**Density and mean nearest-neighbour distance for a set of crystals of space group P-4m2 that contain tin**

Calculations with PBEsol, performed in ABINIT, yield the density and mean nearest-neighbour distance of the 9 crystals of space group P-4m2 that contain tin listed below. Mean atomic masses are included for reference. They are fixed by the formula and are not calculated quantities.

<table>
<tr><th>crystal</th><th>density (g/cm³)</th><th>mean nearest-neighbour distance (Å)</th><th>mean atomic mass (u)</th></tr>
<tr><td>Cs2Sn2I3Cl3</td><td>4.1</td><td>3.110</td><td>99.0</td></tr>
<tr><td>HfTiNi2Sn2</td><td>9.1</td><td>2.577</td><td>96.9</td></tr>
<tr><td>Mg2Cu2SnSb</td><td>5.9</td><td>2.663</td><td>69.4</td></tr>
<tr><td>Si5Sn3</td><td>4.1</td><td>2.515</td><td>62.1</td></tr>
<tr><td>HfSnO4</td><td>8.9</td><td>2.036</td><td>60.2</td></tr>
<tr><td>CsLiSnN2</td><td>5.0</td><td>2.301</td><td>57.3</td></tr>
<tr><td>Si3Sn</td><td>3.6</td><td>2.432</td><td>50.7</td></tr>
<tr><td>ZrHf2Si4SnO16</td><td>6.0</td><td>1.709</td><td>39.0</td></tr>
<tr><td>Si3SnO8</td><td>2.3</td><td>1.633</td><td>27.6</td></tr>
</table>

The mean nearest-neighbour distance and the mean atomic mass tend to rise together across the table. A counterexample is provided by Si3Sn and HfSnO4. The mean nearest-neighbour distance is 2.432 Å for Si3Sn and 2.036 Å for HfSnO4, so that of Si3Sn is larger. The mean atomic mass is 50.7 u for Si3Sn and 60.2 u for HfSnO4, so that of Si3Sn is lower. With respect to the mean nearest-neighbour distance, the extremes are Cs2Sn2I3Cl3 at 3.110 Å and Si3SnO8 at 1.633 Å.